Computed net spin moment per atom, formation energy and volume per atom for crystals of space group R-3m

PBE calculations performed in VASP provide the net spin moment per atom, formation energy and volume per atom of the 7 crystals of space group R-3m collected here. The mean atomic mass is not a result of the calculations but follows directly from the chemical formula.

| crystal | mean atomic mass (u) | net moment per atom (μB) | formation energy (eV/atom) | volume per atom (Å³) |
|---|---|---|---|---|
| Ca3Mn2Al7 | 35 | 0.000 | -0.242 | 19.7 |
| Y2Cr17C3 | 50 | 0.000 | 0.008 | 12.5 |
| Y2Mn11Co6C3 | 53 | 0.603 | -0.031 | 11.9 |
| Ti6V13Ga7 | 55 | 0.000 | -0.087 | 14.9 |
| VMn2Co6Pd3 | 69 | 1.020 | 0.037 | 12.5 |
| Ta6Mn16Si7 | 75 | 0.130 | -0.408 | 12.6 |
| Mn3NiPd4Ge2 | 79 | 1.262 | -0.232 | 14.6 |

A larger net spin moment per atom is, for most entries, accompanied by a higher mean atomic mass. The trend does not hold for Y2Mn11Co6C3 and Ti6V13Ga7. Although the net spin moment per atom of Y2Mn11Co6C3, 0.603 μB, is larger than that of Ti6V13Ga7, 0.000 μB, the mean atomic mass of Y2Mn11Co6C3 (53 u) is lower than that of Ti6V13Ga7 (55 u).